### Record of outward shift of the neighbours and maximum shift of a host atom for point defects in crystals that contain oxygen

Below: outward shift of the neighbours and maximum shift of a host atom for 9 point defects in crystals that contain oxygen, as calculated with GFN1-xTB in tblite 0.8.0.

```
crystal  crystal structure                                               defect  mean outward shift of neighbours (Å)  max. shift of a host atom (Å)
RuO2              P4_2/mnm                         Ru vacancy, cell of 23 atoms                                  0.26                           0.30
Ti3AlO6                 R3           Ti vacancy (site 3 of 3), cell of 39 atoms                                  0.17                           0.31
Ti2O             CdI2 type                         Ti vacancy, cell of 26 atoms                                  0.12                           0.12
MgGa2O4               Imma  O vacancy (next to 3 Ga and 1 Mg), cell of 27 atoms                                  0.01                           0.40
TiGa2O5               C2/c            O vacancy (site 3 of 3), cell of 31 atoms                                  0.00                           0.35
Ga2O3                 C2/m            O vacancy (site 2 of 3), cell of 29 atoms                                 -0.03                           0.54
AlGa3O6                 Cm    Al-on-Ga antisite (site 3 of 3), cell of 30 atoms                                 -0.04                           0.04
Ga3InO6                 Cm            O vacancy (site 2 of 6), cell of 29 atoms                                 -0.06                           0.30
CaGa4O7               C2/c            O vacancy (site 3 of 4), cell of 23 atoms                                 -0.25                           0.33
```

Of the crystals in the table, the Ru vacancy in RuO2 had the largest outward shift of the neighbours (0.26 Å) and the O vacancy in CaGa4O7 the smallest outward shift of the neighbours (-0.25 Å). No clear relation between the outward shift of the neighbours and the maximum shift of a host atom was seen in this table. Averaged over the 6 crystals that contain gallium, the outward shift of the neighbours was -0.06 Å, against 0.18 Å for the rest.